### Gap between filled and empty levels and defect formation energy of point defects in crystals that contain iron

This table contains calculated values of gap between filled and empty levels and defect formation energy for 13 point defects in crystals that contain iron. The calculations used r2SCAN and were carried out in VASP 6.6.1.

```
crystal     crystal structure                                               defect  gap between filled and empty levels (eV)  defect formation energy (eV)
LiLa2FeO6                 R-3                  Fe-on-La antisite, cell of 40 atoms                                      1.16                           7.8
FeSbO4                  I-4m2  O vacancy (next to 2 Fe and 1 Sb), cell of 35 atoms                                      1.10                           3.5
CrFeO3                    R-3                  Fe-on-Cr antisite, cell of 40 atoms                                      0.86                           1.8
NbFeSb           half-Heusler                  Sb-on-Nb antisite, cell of 24 atoms                                      0.79                           1.9
TaFeSb           half-Heusler                         Fe vacancy, cell of 23 atoms                                      0.14                           3.0
CsFeS2                   Immm                         Fe vacancy, cell of 31 atoms                                      0.12                           4.4
TiFe4Si3               P4/mmm                  Si-on-Ti antisite, cell of 32 atoms                                      0.10                           1.2
CaFeSeO                  Pnma                         Ca vacancy, cell of 31 atoms                                      0.03                           4.4
KFeSe2                   C2/c                          K vacancy, cell of 31 atoms                                      0.00                           3.3
Sr2FeH6                 Fm-3m                         Fe vacancy, cell of 35 atoms                                      0.00                           4.6
FeNiSb                    R3m                         Sb vacancy, cell of 23 atoms                                      0.00                           3.6
Al2Fe                    Fddd                         Fe vacancy, cell of 47 atoms                                      0.00                           2.0
Nb2FePtSn2              I-42d                  Nb-on-Fe antisite, cell of 24 atoms                                      0.00                           3.3
```

The values of defect formation energy and gap between filled and empty levels in the table are not related in a clear way. Of the crystals in the table, 4 contain oxygen. Their mean gap between filled and empty levels is 0.79 eV, compared with 0.13 eV for the others.

The defects carry no charge, and the pure elements serve as the reservoirs for exchanged atoms.